**Results for crystals that contain selenium: density, maximum zone-centre phonon frequency without LO shift and minimum optical phonon frequency**

For 7 crystals that contain selenium, the density, maximum zone-centre phonon frequency without LO shift and minimum optical phonon frequency were calculated with PET-OMat-S, using UPET 0.3.1, and the results are collected in the table. Mean atomic masses were worked out from the formulas and do not depend on the method of calculation.

```
crystal      structure  density (g/cm³)  mean atomic mass (u)  max. phonon at Γ, no LO shift (cm⁻¹)  min. optical phonon at Γ (cm⁻¹)
K8SeS3           Pm-3m            1.890                 40.66                                 166.5                             64.0
MgCd3Se2S2        Cmm2            4.457                 72.95                                 309.1                             46.2
Ti4AlCuSe8       F-43m            5.012                 65.27                                 328.4                             80.9
Zn3CdSe4          P3m1            5.157                 78.05                                 223.8                             35.4
Cd2HgTe2Se       I-4m2            6.130                126.60                                 152.9                             27.5
Zn2Pb3Se2S3        R3m            6.269                100.65                                 259.6                            −37.2
HfTiSe4          P-4m2            6.525                 90.37                                 237.2                            −71.7
```

The highest density in this set belongs to HfTiSe4 (6.525 g/cm³) and the lowest to K8SeS3 (1.890 g/cm³). The minimum optical phonon frequency and the density move mostly in opposite directions: a higher minimum optical phonon frequency usually goes with a lower density. The tendency does not hold for Ti4AlCuSe8 compared with K8SeS3. With 80.9 cm⁻¹ its minimum optical phonon frequency is higher than the 64.0 cm⁻¹ of K8SeS3, while its density of 5.012 g/cm³ is higher than 1.890 g/cm³. A mean density of 4.205 g/cm³ is found for the 3 crystals that contain sulfur, compared with 5.706 g/cm³ for all others. In the phonon table, negative frequencies stand for imaginary ones. An imaginary frequency means that the structure is not stable in this form. The calculations describe each crystal as given, but they do not tell whether all of them can be made. Some of them exist only on paper.